This table contains density of states near the Fermi level and formation energy of 17 crystals of four elements, computed at the LDA level with Quantum ESPRESSO 7.5. The mean atomic mass is derived from the chemical formula rather than from the calculations.

| crystal | mean atomic mass (u) | DOS within 0.2 eV of the Fermi level (states/eV per atom) | formation energy (eV/atom) |
|---|---|---|---|
| CsKCrF6 (F-43m) | 37.55 | 0.82 | -2.90 |
| LiZrSiP (P4/nmm) | 39.31 | 0.18 | -0.96 |
| Sr2TiMoO6 (P4/mmm) | 41.51 | 0.24 | -3.22 |
| TiNbCN (P4/mmm) | 41.70 | 0.37 | -1.35 |
| Ti2Nb2CN3 (I4/mmm) | 41.95 | 0.41 | -1.58 |
| AlBSbN (P3m1) | 43.39 | 0.10 | -0.33 |
| Mg2Cu2AsP (P-6m2) | 46.93 | 0.12 | -0.35 |
| Sr2NbSnO6 (P4/mmm) | 48.29 | 0.41 | -2.84 |
| SrFe2PbO6 (P4/mmm) | 50.25 | 0.28 | -1.93 |
| Ba2TiNbS6 (P-3m1) | 60.78 | 0.11 | -1.78 |
| Ru2SnPbO6 (P4/mmm) | 62.40 | 0.96 | -1.18 |
| Sr2TaBiO6 (P4/mmm) | 66.12 | 0.11 | -2.62 |
| HfTiRu2N2 (P4mm) | 76.09 | 1.17 | -0.17 |
| TiFeCoRe (P4mm) | 87.21 | 1.29 | -0.06 |
| Fe4CoNiPt2 (R3m) | 91.40 | 0.97 | 0.05 |
| Cd4HgRh2Si (R3m) | 110.52 | 0.37 | -0.05 |
| ZnIn2AgPt4 (P4/mmm) | 147.90 | 0.23 | -0.42 |

Of the listed crystals, TiFeCoRe has the highest density of states near the Fermi level, at 1.29 states/eV per atom, and AlBSbN the lowest, at 0.10 states/eV per atom. Across the table, the density of states near the Fermi level shows no clear dependence on the formation energy. A mean density of states near the Fermi level of 0.85 states/eV per atom is found for the 3 crystals that contain iron. For the others, the mean is 0.40 states/eV per atom. The synthesis of all of these crystals is not shown to be possible by such calculations. Some exist only on paper.